Density and minimum direct gap of crystals that contain sodium, computed values

All density and minimum direct gap values for the 18 crystals that contain sodium below were calculated in VASP at the PBEsol level.

| crystal | structure | density (g/cm³) | minimum direct gap (eV) |
|---|---|---|---|
| NaLiP2Se4 | Cm | 3.94 | 0.3 |
| NaSnAs | P6_3mc | 4.44 | 0.5 |
| Na2Te3 | Cmce | 4.69 | 0.6 |
| Ba2NaBrO6 | Fm-3m | 5.80 | 0.8 |
| NaCu7O4 | C2/m | 5.49 | 0.9 |
| Na3CuO3 | P4_2/mnm | 3.22 | 1.2 |
| NaLi2Bi3S6 | C2/m | 5.45 | 1.4 |
| NaNbS2 | P6_3/mmc | 4.29 | 1.4 |
| Na2HgI4 | I-4 | 4.29 | 2.2 |
| KNaAgI3 | Pmm2 | 4.01 | 2.3 |
| NaInCl4 | R-3m | 3.27 | 2.4 |
| NaLi3H8N4 | C2 | 1.28 | 2.8 |
| NaLaO2 | I4_1/amd | 4.99 | 3.1 |
| NaMgBO3 | C2/c | 2.95 | 3.7 |
| Na2SeO3 | P321 | 3.35 | 4.3 |
| Na6ICl5 | Cmmm | 2.55 | 4.5 |
| NaAlH4 | I4_1/a | 1.37 | 4.5 |
| NaLiB2Cl8 | Amm2 | 2.01 | 5.7 |

In general, a higher density goes along with a smaller minimum direct gap in this set. The tendency does not hold for every pair. NaLaO2 has the higher density (4.99 g/cm³ against 3.22 g/cm³ for Na3CuO3), yet its minimum direct gap of 3.1 eV is larger than that of Na3CuO3, at 1.2 eV. Of all the crystals in the table, Ba2NaBrO6 shows the highest density (5.80 g/cm³) and NaLi3H8N4 the lowest (1.28 g/cm³).